# Formation energy and band gap across crystals that contain tellurium

For 6 crystals that contain tellurium we calculated the formation energy and band gap with r2SCAN in the unnamed plane-wave code, and the table collects those values. The mean atomic mass isn't something we calculated. It follows directly from the formula.

| crystal | structure | formation energy (eV/atom) | mean atomic mass (u) | band gap (eV) |
|---|---|---|---|---|
| KGdTe2 | R-3m | -1.649 | 113 | 1.4 |
| KDyTe2 | R-3m | -1.607 | 114 | 0.0 |
| Sn3PbTe4 | Pm-3m | -0.317 | 134 | 0.2 |
| Sn6Te3SeS2 | Pmmm | -0.264 | 103 | 0.0 |
| Hg6Te3SeS2 | Pmmm | -0.028 | 144 | 0.0 |
| Ge6Te3SeS2 | Pmmm | 0.006 | 80 | 0.0 |

For formation energy, the two ends are Ge6Te3SeS2 at 0.006 eV/atom and KGdTe2 at -1.649 eV/atom. Now compare band gap with formation energy: crystals with a larger band gap mostly have a lower formation energy. Not every crystal fits, though. Sn3PbTe4 has a band gap of 0.2 eV against 0.0 eV for KDyTe2, but its formation energy, at -0.317 eV/atom, is higher than the -1.607 eV/atom of KDyTe2.